**Results for crystals that contain vanadium: mean nearest-neighbour distance and density**

We calculated mean nearest-neighbour distance and density for 14 crystals that contain vanadium with r2SCAN in VASP 6.6.1, and the results are collected in the table below. Keep in mind that the mean atomic mass is taken from the formula rather than calculated.

```
crystal            mean atomic mass (u)  mean nearest-neighbour distance (Å)  density (g/cm³)
ZrTi2VSi8 (Pmm2)                     39                                 2.50             4.41
Ta2VC3 (C2/c)                        75                                 2.14            11.78
V3Au2TeS6 (P-62m)                    72                                 2.38             6.89
TaV3B4 (Pm)                          47                                 2.04             8.14
Ti4V3N7 (C2/m)                       32                                 2.06             5.72
VMoO5 (I4mm)                         32                                 1.81             3.29
V2CdO6 (Fm-3m)                       34                                 1.94             5.08
HfV3C4 (C2/m)                        47                                 2.07             8.02
NbV3Rh12 (Im-3m)                     93                                 2.67            11.17
Ta5VN6 (P-62m)                       87                                 2.05            12.92
Ti2Nb2VN5 (R3m)                      40                                 2.12             6.72
VWN2 (C2/c)                          66                                 2.11            11.63
VBe12 (I4/mmm)                       12                                 2.15             2.45
V3B2C (Amm2)                         31                                 1.87             5.29
```

Sorting by density mostly sorts by mean atomic mass as well: crystals with a higher density generally show a higher mean atomic mass. The trend breaks for Ti4V3N7 and ZrTi2VSi8. With 5.72 g/cm³ against 4.41 g/cm³, the density of Ti4V3N7 is higher, while its mean atomic mass of 32 u is lower than the 39 u of ZrTi2VSi8. ZrTi2VSi8 has the heavier atoms, yet it is the less dense of the two. The reason is that its atoms take up more room, 14.50 Å³ per atom against 9.18 Å³ for Ti4V3N7.